For 10 crystals that contain gallium, the mean nearest-neighbour distance, minimum direct gap and linear thermal expansion coefficient at 300 K were calculated with r2SCAN using VASP 6.6.1, and the results are given below.

```
crystal            mean nearest-neighbour distance (Å)  minimum direct gap (eV)  linear thermal expansion at 300 K (×10⁻⁶/K)
Ga2Ru (Fddd)                                    2.5584                      1.1                                         10.1
Ga4SbAs2P (P-42m)                               2.4463                      0.5                                          6.1
GaCuSe2 (I-42d)                                 2.4149                      0.6                                          9.0
Ga3AsP2 (Imm2)                                  2.3721                      1.8                                          5.4
GaP (wurtzite)                                  2.3570                      1.7                                          5.0
Ga3InN4 (Cm)                                    1.9710                      1.4                                          3.7
GaN (zinc blende)                               1.9515                      2.1                                          3.6
Ga3AlN4 (Cm)                                    1.9187                      2.9                                          3.2
GaAl3N4 (Cm)                                    1.8934                      4.1                                          2.9
Al3GaO6 (R3)                                    1.8674                      5.8                                          5.5
```

The linear thermal expansion coefficient at 300 K and the mean nearest-neighbour distance tend to rise together: a larger linear thermal expansion coefficient at 300 K usually goes with a larger mean nearest-neighbour distance. Al3GaO6 departs from this pattern relative to Ga3InN4. Its linear thermal expansion coefficient at 300 K is larger, 5.5 ×10⁻⁶/K against 3.7 ×10⁻⁶/K, while its mean nearest-neighbour distance is smaller, 1.8674 Å against 1.9710 Å.

Ga2Ru has the largest linear thermal expansion coefficient at 300 K, 10.1 ×10⁻⁶/K, while GaAl3N4 has the smallest, 2.9 ×10⁻⁶/K. Averaged over the 4 crystals that contain nitrogen, the linear thermal expansion coefficient at 300 K is 3.4 ×10⁻⁶/K. For the rest it is 6.8 ×10⁻⁶/K.